The table gives calculated values of the effective hole mass and mean nearest-neighbour distance for 12 crystals that contain zirconium. The calculations were done in VASP with PBE.

\begin{tabular}{lrrr}
\hline
crystal & structure & hole mass (mₑ) & mean nearest-neighbour distance (Å) \\
\hline
Sc2ZrS2N2 & P-6m2 & 0.247 & 2.3660 \\
ZrHfS4 & Pc & 0.477 & 2.5326 \\
ZrTiO4 & R-3m & 0.647 & 2.1106 \\
KScZr2O6 & Amm2 & 1.869 & 2.1002 \\
Zr2HfTiSe8 & Amm2 & 0.273 & 2.5754 \\
Zr4Co4Bi3Sb & P-43m & 1.223 & 2.6683 \\
ZrHfPb2O6 & Pmm2 & 0.616 & 2.1494 \\
ZrMoO5 & Pm & 1.970 & 1.8913 \\
Zr3GeO8 & C2/m & 2.103 & 2.0038 \\
Sc4ZrHfO10 & Amm2 & 1.603 & 2.0532 \\
ZrHfSiGeO8 & Pm & 1.876 & 1.9164 \\
ZrTiO4 & Cmmm & 2.113 & 2.0064 \\
\hline
\end{tabular}

On the whole, the mean nearest-neighbour distance tends to be smaller where the effective hole mass is larger. Zr4Co4Bi3Sb and Sc2ZrS2N2 go against this tendency. Zr4Co4Bi3Sb has the larger effective hole mass of the two (1.223 mₑ against 0.247 mₑ), but its mean nearest-neighbour distance (2.6683 Å) is larger than that of Sc2ZrS2N2 (2.3660 Å). The same kind of deviation appears for ZrTiO4 (Cmmm) and ZrMoO5. The effective hole mass of ZrTiO4 (Cmmm) is larger (2.113 mₑ against 1.970 mₑ), while its mean nearest-neighbour distance, 2.0064 Å, is larger than the value of 1.8913 Å for ZrMoO5. Looking at the mean nearest-neighbour distance, the two ends of the range are Zr4Co4Bi3Sb with 2.6683 Å and ZrMoO5 with 1.8913 Å.